The data set covers 14 films with (100) faces. For each of them the table gives the band gap, electron affinity and ionisation energy, calculated with LDA in SIESTA 5.4.2. The geometries were relaxed with PBE in a separate step before I ran these calculations.

```
crystal	crystal structure	film	band gap (eV)	electron affinity (eV)	ionisation energy (eV)
AlIn2Sb3(100)	I-4m2	4.6 Å	1.09	3.9	4.964
Ge3Sn(100)	Pmn2_1	8.4 Å, H-capped	1.10	3.7	4.803
ZnCd4Te5(100)	Imm2	4.6 Å	2.17	3.4	5.573
NaAg4Br5(100)	C2/m	17.9 Å	0.70	5.5	6.181
Y2ScInN4(100)	I4/mmm	11.9 Å	0.25	3.3	3.574
HfWO4(100)	P-1	5.0 Å	0.35	3.2	3.591
AlInO3(100)	C2/m	12.8 Å	2.23	4.8	6.982
Si2Sn(100)	I-4m2	8.3 Å, H-capped	0.78	3.8	4.569
MgGeN2(100)	Pna2_1	5.6 Å	1.44	3.6	5.068
Al2GaAs3(100)	Imm2	10.2 Å	0.82	4.5	5.284
Ge4Se5S3(100)	C2	15.3 Å	1.30	4.5	5.829
YZnAsO(100)	P4/nmm	7.9 Å	1.16	2.5	3.711
AlGa2Sb3(100)	Imm2	8.8 Å	0.73	4.0	4.737
SnO2(100)	P4_2/nmc	7.2 Å	0.25	6.8	7.054
```

In this table SnO2(100) reaches the largest electron affinity, 6.8 eV, while YZnAsO(100) has the smallest electron affinity, 2.5 eV. On the whole, a larger electron affinity goes with a higher ionisation energy in this table. This does not hold for AlGa2Sb3(100) and ZnCd4Te5(100): AlGa2Sb3(100) has the larger electron affinity of the two, 4.0 eV against 3.4 eV, and still the lower ionisation energy, 4.737 eV against 5.573 eV.